## Calculated formation energy and mean nearest-neighbour distance of crystals of space group Pmma

Below are 14 crystals of space group Pmma. Their formation energy and mean nearest-neighbour distance were computed at the PET-OMat-S level with UPET. The mean atomic masses require no calculation. They are taken from the formulas.

| crystal | formation energy (eV/atom) | mean nearest-neighbour distance (Å) | mean atomic mass (u) |
|---|---|---|---|
| Nb2Co2CuAg | 0.198 | 2.540 | 79.18 |
| SnPb | 0.156 | 2.935 | 162.95 |
| RuW | 0.071 | 2.715 | 142.45 |
| Nb3V | 0.052 | 2.728 | 82.42 |
| CoW | 0.050 | 2.570 | 121.39 |
| Cu3AuSn4 | -0.055 | 2.688 | 107.81 |
| NbNi | -0.137 | 2.668 | 75.80 |
| RhW | -0.176 | 2.720 | 143.38 |
| Co2SiGe | -0.189 | 2.388 | 54.65 |
| YInCo2 | -0.258 | 2.574 | 80.40 |
| CoNiAs2 | -0.266 | 2.409 | 66.87 |
| IrW | -0.305 | 2.736 | 188.03 |
| TiTaSi4 | -0.425 | 2.522 | 56.86 |
| TaNbCN | -0.816 | 2.221 | 74.97 |

There is a general trend between the mean atomic mass and the mean nearest-neighbour distance. It is not strict, but a higher mean atomic mass mostly means a larger mean nearest-neighbour distance. An exception to the trend: RuW has a higher mean atomic mass than Nb3V (142.45 u against 82.42 u), but a smaller mean nearest-neighbour distance (2.715 Å against 2.728 Å). Look at CoW 2.570 Å, RhW 2.720 Å, IrW 2.736 Å. The crystals differ only in one element, which descends its group. The mean nearest-neighbour distance increases throughout.